**Results for crystals of space group Cmmm that contain germanium: volume per atom and bulk modulus**

For 7 crystals of space group Cmmm that contain germanium I calculated the volume per atom and bulk modulus with PET-OMat-S, using UPET. The results are in the table.

| crystal | volume per atom (Å³) | bulk modulus (GPa) |
|---|---|---|
| Ge4SeS3 | 20.790 | 60 |
| FeSiGe | 13.487 | 140 |
| NbWSi2Ge2 | 15.082 | 169 |
| SiGeO4 | 8.869 | 230 |
| MoSiGe | 14.441 | 177 |
| Fe9Pt2Ge | 12.703 | 141 |
| CaMgScGe2 | 21.651 | 60 |

There was a general tendency for a higher bulk modulus to go with a smaller volume per atom. One exception was NbWSi2Ge2: its bulk modulus was higher than that of FeSiGe (169 GPa against 140 GPa), yet its volume per atom was larger (15.082 Å³ against 13.487 Å³). I found a further exception in MoSiGe compared with Fe9Pt2Ge. The bulk modulus of MoSiGe was higher (177 GPa vs. 141 GPa), but the volume per atom of MoSiGe was larger (14.441 Å³ vs. 12.703 Å³). The 4 crystals that contain silicon had a mean volume per atom of 12.970 Å³, against 18.381 Å³ for the rest. The volume per atom ranged from 8.869 Å³ for SiGeO4 up to 21.651 Å³ for CaMgScGe2.